Density and minimum direct gap of crystals that contain sulfur

For each of 9 crystals that contain sulfur, the density and minimum direct gap were calculated with revPBE+D3(BJ), using CP2K 2026.2, and are entered in the table.

| crystal | density (g/cm³) | minimum direct gap (eV) |
|---|---|---|
| Cd2PbSe2S (I-4m2) | 5.58 | 1.118 |
| Sn2SeS3 (Pmc2_1) | 5.06 | 0.550 |
| In2S3 (R-3c) | 4.94 | 0.762 |
| Zn2SeS (P-4m2) | 4.84 | 1.780 |
| Zn2Cd3SeS4 (R3m) | 4.84 | 0.718 |
| SnS2 (P6_3mc) | 4.67 | 1.298 |
| AlInS3 (Cm) | 3.99 | 1.835 |
| Rb2S (antifluorite) | 2.85 | 2.563 |
| CaS (rock salt) | 2.68 | 3.390 |

The minimum direct gap broadly runs against the density: a higher density usually comes with a smaller minimum direct gap. Against the trend, Cd2PbSe2S has a minimum direct gap of 1.118 eV, larger than the 0.718 eV of Zn2Cd3SeS4, even though its density of 5.58 g/cm³ is higher than the 4.84 g/cm³ of Zn2Cd3SeS4. The highest density in the table is that of Cd2PbSe2S (5.58 g/cm³), the lowest that of CaS (2.68 g/cm³).